## Computed volume per atom and bulk modulus across a set of crystals that contain magnesium

Listed here are 8 crystals that contain magnesium together with their volume per atom and bulk modulus, which were obtained from SevenNet-0+D3(BJ) calculations in SevenNet. The column of mean atomic masses is derived from the formulas rather than computed.

| crystal | structure | mean atomic mass (u) | volume per atom (Å³) | bulk modulus (GPa) |
|---|---|---|---|---|
| MgTe | wurtzite | 76.0 | 33.022 | 35.0 |
| MgCdSn2O6 | R3 | 47.0 | 12.315 | 141.3 |
| Mg2TiSiO6 | R3 | 22.1 | 9.542 | 175.5 |
| MgPbO2 | P4mm | 65.9 | 16.967 | 33.6 |
| MgCd2HgTe4 | Pm | 120.0 | 34.452 | 38.4 |
| MgTe | NiAs type | 76.0 | 25.753 | 54.0 |
| MgZnF4 | P-42_1m | 27.6 | 11.527 | 99.1 |
| Mg4ZnCdO6 | P2/m | 30.9 | 10.142 | 151.1 |

Moving to entries with a higher bulk modulus, one usually finds that the volume per atom is smaller. Compared with MgPbO2, MgCd2HgTe4 has a higher bulk modulus (38.4 GPa vs. 33.6 GPa) and still a larger volume per atom (34.452 Å³ vs. 16.967 Å³), contrary to the trend.

Among these crystals, Mg2TiSiO6 has the highest bulk modulus, 175.5 GPa, and MgPbO2 the lowest bulk modulus, 33.6 GPa. The 3 crystals that contain tellurium have a mean bulk modulus of 42.5 GPa, compared with 120.1 GPa for the rest.